**Computed distance to the site's neighbours and gap between filled and empty levels across point defects in crystals that contain silicon**

Below are 6 point defects in crystals that contain silicon with their distance to the site's neighbours and gap between filled and empty levels, each calculated in the unnamed code using HSE06.

<table>
<tr><th>crystal</th><th>crystal structure</th><th>defect</th><th>mean distance to neighbours (Å)</th><th>gap between filled and empty levels (eV)</th></tr>
<tr><td>Mg2Si</td><td>antifluorite</td><td>Bi-doped, cell of 48 atoms</td><td>2.95</td><td>0.0</td></tr>
<tr><td>Si</td><td>C2/m</td><td>2.08% Al</td><td>2.43</td><td>0.0</td></tr>
<tr><td>HfSiC2</td><td>P-4m2</td><td>B-doped, cell of 32 atoms</td><td>2.16</td><td>0.4</td></tr>
<tr><td>SiC</td><td>zinc blende</td><td>Cd-doped, cell of 54 atoms</td><td>2.15</td><td>0.0</td></tr>
<tr><td>Zr3SiGe2N8</td><td>Imm2</td><td>Nb-doped, cell of 28 atoms</td><td>2.13</td><td>1.2</td></tr>
<tr><td>SiO2</td><td>C2/c</td><td>Ge-doped, cell of 24 atoms</td><td>1.73</td><td>7.1</td></tr>
</table>

Sorting by distance to the site's neighbours roughly reverses the order by gap between filled and empty levels: the larger the distance to the site's neighbours, the smaller the gap between filled and empty levels, on the whole. Not every pair follows the rule. The distance to the site's neighbours of B-doped HfSiC2 is larger than that of Cd-doped SiC, 2.16 Å against 2.15 Å, yet its gap between filled and empty levels, 0.4 eV, is larger than that of Cd-doped SiC, 0.0 eV.